## Results for crystals that contain hafnium: maximum atomic spin moment and volume per atom

The table lists maximum atomic spin moment and volume per atom for 16 crystals that contain hafnium, calculated with PBE in VASP 6.6.1. Mean atomic masses come from the chemical formulas, not from the calculations. Densities from PBE tend to be slightly low, because the method usually gives slightly larger volumes than measured.

| crystal | structure | max. spin moment of an atom (μB) | volume per atom (Å³) | mean atomic mass (u) |
|---|---|---|---|---|
| Hf6Be9Ga6Ni8 | Fm-3m | 0.00 | 12.60 | 70.3 |
| Hf8MnCo2Ni | C222 | 0.00 | 18.12 | 138.3 |
| Hf3Co5B2 | P4/mbm | 0.00 | 12.18 | 85.2 |
| HfV2Au4Si4 | Immm | 0.00 | 16.67 | 107.3 |
| Hf2Cr3Si | P6_3/mmc | 0.00 | 14.79 | 90.2 |
| Zr2Hf2In5Ni2 | P2/m | 0.00 | 20.40 | 111.9 |
| Hf2Zn3Ni | P6_3/mmc | 0.00 | 16.22 | 102.0 |
| Hf5Ni9As7 | Amm2 | 0.00 | 14.69 | 92.6 |
| Hf3TiV8 | R3m | 0.01 | 16.01 | 82.6 |
| Hf6Fe16Si7 | Fm-3m | 0.77 | 12.71 | 74.5 |
| Hf10FeSb5 | I422 | 1.56 | 21.02 | 153.1 |
| HfVN2 | Pmmm | 1.78 | 10.63 | 64.4 |
| Hf4Mn4Ge7 | I4/mmm | 1.79 | 15.66 | 96.1 |
| Hf2CrGa3 | Pbcm | 2.09 | 16.99 | 103.0 |
| HfTi4MnNi6 | P-3m1 | 2.48 | 13.68 | 64.8 |
| Hf4TiCrN6 | Cmmm | 2.69 | 11.08 | 74.8 |

The volume per atom ranges from 10.63 Å³ for HfVN2 to 21.02 Å³ for Hf10FeSb5. Crystals with a higher mean atomic mass tend to have a larger volume per atom as well. Exceptions exist, among them Hf3Co5B2 and HfTi4MnNi6. The mean atomic mass of Hf3Co5B2 is higher (85.2 u versus 64.8 u), while its volume per atom is smaller (12.18 Å³ versus 13.68 Å³). Compare also Hf5Ni9As7 with Hf3TiV8: the higher mean atomic mass belongs to Hf5Ni9As7 at 92.6 u, against 82.6 u for Hf3TiV8, yet Hf5Ni9As7 has the smaller volume per atom, 14.69 Å³ against 16.01 Å³.